**Mean nearest-neighbour distance and surface energy of films with (110) faces that contain gold**

The table below lists the mean nearest-neighbour distance and surface energy of 14 films with (110) faces that contain gold, all calculated with PET-MAD-S 1.6 in UPET.

| crystal | crystal structure | film | mean nearest-neighbour distance (Å) | surface energy (J/m²) |
|---|---|---|---|---|
| LuAuSn(110) | half-Heusler | 11.6 Å | 2.82 | 1.374 |
| ScInAu2(110) | Heusler | 7.1 Å | 2.89 | 1.038 |
| MgAu(110) | CsCl type | 14.0 Å | 2.81 | 0.987 |
| LuAu(110) | CsCl type | 10.0 Å | 2.93 | 1.312 |
| AlGaAu(110) | half-Heusler | 10.6 Å | 2.60 | 1.088 |
| Zr4AgAu(110) | P4/mmm | 9.2 Å | 2.93 | 1.811 |
| LiGaAu(110) | half-Heusler | 10.6 Å | 2.56 | 0.626 |
| AuSn(110) | CsCl type | 7.4 Å | 2.97 | 0.459 |
| Hf2Au(110) | I4/mmm | 4.5 Å | 2.82 | 1.964 |
| Ca2AuBi(110) | Heusler | 10.6 Å | 3.13 | 0.578 |
| InAu3Sb2(110) | I4/mmm | 8.4 Å | 2.77 | 0.353 |
| ScAuSn(110) | half-Heusler | 9.1 Å | 2.76 | 1.395 |
| LaAu(110) | CsCl type | 21.0 Å | 3.14 | 0.768 |
| AuPd(110) | P4/mmm | 10.0 Å | 2.80 | 1.361 |

The surface energy spans from 0.353 J/m² for InAu3Sb2(110) up to 1.964 J/m² for Hf2Au(110). Comparing the mean nearest-neighbour distance with the surface energy row by row, no consistent pattern shows up. Despite a very similar mean nearest-neighbour distance, 2.81 Å and 2.82 Å, the surface energy of MgAu(110) (0.987 J/m²) is clearly different from that of Hf2Au(110) (1.964 J/m²).